## Calculated Poisson's ratio, elastic constant C44, shear modulus and density for crystals of space group P3m1

For 11 crystals of space group P3m1, we calculated the Poisson's ratio, elastic constant C44, shear modulus and density with GFN1-xTB, running tblite. Here is what came out.

| crystal | Poisson's ratio | C44 (GPa) | shear modulus (GPa) | density (g/cm³) |
|---|---|---|---|---|
| Si3Ge3Sn2 | 0.38 | 17.6 | 17.89 | 4.5 |
| AlIn3P3N | 0.34 | 16.8 | 23.71 | 4.3 |
| Ge11Pb | 0.33 | 23.1 | 25.10 | 5.4 |
| NbW3Se2S6 | 0.31 | 4.7 | 26.05 | 8.0 |
| Ga6As5N | 0.31 | 23.4 | 26.62 | 5.1 |
| SiGe4Sn | 0.32 | 27.8 | 28.26 | 4.8 |
| AlGaIn4P6 | 0.32 | 22.4 | 28.48 | 4.1 |
| Al2Ga6As7P | 0.27 | 21.9 | 29.40 | 4.6 |
| Si2Sn | 0.30 | 25.4 | 30.26 | 3.8 |
| Al2Ga4As3P3 | 0.27 | 23.9 | 31.48 | 4.0 |
| SiC7 | 0.18 | 258.6 | 317.68 | 3.4 |

None of the other crystals reaches the Poisson's ratio of Si3Ge3Sn2, which is 0.38, and none goes below that of SiC7, which is 0.18. On the whole, the Poisson's ratio goes down as the shear modulus goes up, although some crystals may not fit the trend.

The trend does not hold for SiGe4Sn compared with NbW3Se2S6. With 28.26 GPa against 26.05 GPa, SiGe4Sn has the higher shear modulus, but its Poisson's ratio of 0.32 is higher than that of NbW3Se2S6, which is 0.31. If we take only the 3 crystals that contain germanium, their mean Poisson's ratio is 0.34, while the rest of the table averages 0.29.

Calculations of this kind don't show whether all of these crystals can be made, and some of them exist only on paper.